The table below lists the effective hole mass and effective electron mass of 6 crystals of four elements, as calculated with LDA+U in VASP. The crystal structures had been relaxed with PBE before these calculations. The mean atomic mass is included for reference. It is obtained from the formula, not from the calculations.

| crystal | structure | mean atomic mass (u) | hole mass (mₑ) | electron mass (mₑ) |
|---|---|---|---|---|
| KCuTe2H2 | Pm | 60 | 0.464 | 0.25 |
| KNaTe2H2 | Pm | 53 | 0.578 | 0.27 |
| KLiTe2H2 | Pm | 51 | 0.737 | 0.45 |
| Sr2TiSnO6 | Amm2 | 44 | 1.158 | 0.45 |
| Na2MgMn3O8 | R-3m | 26 | 3.063 | 0.99 |
| AlFeBi2O6 | R3 | 60 | 1.861 | 2.36 |

A larger effective hole mass tends to go with a larger effective electron mass in this table. This does not hold for Na2MgMn3O8 and AlFeBi2O6. The effective hole mass of Na2MgMn3O8 is larger (3.063 mₑ against 1.861 mₑ), but its effective electron mass is smaller (0.99 mₑ against 2.36 mₑ). The 3 crystals that contain potassium have a mean effective electron mass of 0.32 mₑ, the others one of 1.27 mₑ. AlFeBi2O6 is found to have the largest effective electron mass in the table (2.36 mₑ), while KCuTe2H2 has the smallest (0.25 mₑ).